The calculations cover 13 crystals of four elements. They were run with PBEsol in VASP 6.6.1. The table collects the resulting entropy at 298 K, Young's modulus and transverse speed of sound.

| crystal | structure | entropy at 298 K (J/(K·mol of atoms)) | Young's modulus (GPa) | transverse speed of sound (km/s) |
|---|---|---|---|---|
| ScAlGa2N4 | Cmmm | 17.2 | 370 | 5.1 |
| K4Li4Se3S | I4mm | 32.8 | 42 | 2.5 |
| Mg2Cu2SnSb | P-4m2 | 34.0 | 108 | 2.7 |
| K2HgSnTe4 | I-42m | 49.8 | 25 | 1.3 |
| Sr4H4BrCl3 | I4mm | 26.9 | 62 | 2.5 |
| LiGa2CuTe4 | I-4 | 39.3 | 48 | 1.9 |
| HfTaCN | P4/mmm | 21.2 | 498 | 3.8 |
| BaMg2SbAs | C2/m | 36.9 | 73 | 2.6 |
| Al2InP2N | P3m1 | 22.1 | 117 | 3.5 |
| ZnHgTeSe | Pmm2 | 45.4 | 49 | 1.6 |
| Al3NiIrRu | P4mm | 25.2 | 303 | 3.6 |
| Li4Mg3ZnAs4 | P-43m | 27.5 | 92 | 3.3 |
| ZnBeTeSe | R3m | 31.0 | 87 | 2.5 |

The range of the Young's modulus runs from 25 GPa for K2HgSnTe4 to 498 GPa for HfTaCN. Crystals with a higher Young's modulus mostly have a higher transverse speed of sound as well. This is a tendency, not a strict rule. An exception appears with ZnHgTeSe and K4Li4Se3S. Of the two, ZnHgTeSe has the higher Young's modulus: 49 GPa versus 42 GPa. Its transverse speed of sound, however, is lower: 1.6 km/s versus 2.5 km/s.